# Calculated maximum atomic spin moments of crystals that contain manganese

The table lists the maximum atomic spin moments of 8 crystals that contain manganese, calculated with r2SCAN in VASP. The atomic positions and cell shapes come from an earlier relaxation with PBE+U. Mean atomic mass: computed from the formula, independent of the calculations.

| crystal | structure | max. spin moment of an atom (μB) | mean atomic mass (u) |
|---|---|---|---|
| Na4Li3Mn5O12 | C2/m | 3.8 | 24 |
| Li4Mn2Cu2O7 | C2/m | 3.6 | 25 |
| NaMn4SbO7 | Cmc2_1 | 4.4 | 37 |
| YNbMnO6 | P312 | 2.9 | 37 |
| Sr2LaMn3O9 | C2/m | 3.2 | 42 |
| Sr4MnSn3O12 | P4/mmm | 3.0 | 48 |
| Mn2TlAgO4 | P6_3/mmc | 3.8 | 61 |
| Cs6Mn2O5 | P4_2/mnm | 4.2 | 76 |

Sorting by maximum atomic spin moment does not bring the values of mean atomic mass into any recognizable order. NaMn4SbO7 has the largest maximum atomic spin moment in the table, 4.4 μB. The smallest is that of YNbMnO6, 2.9 μB.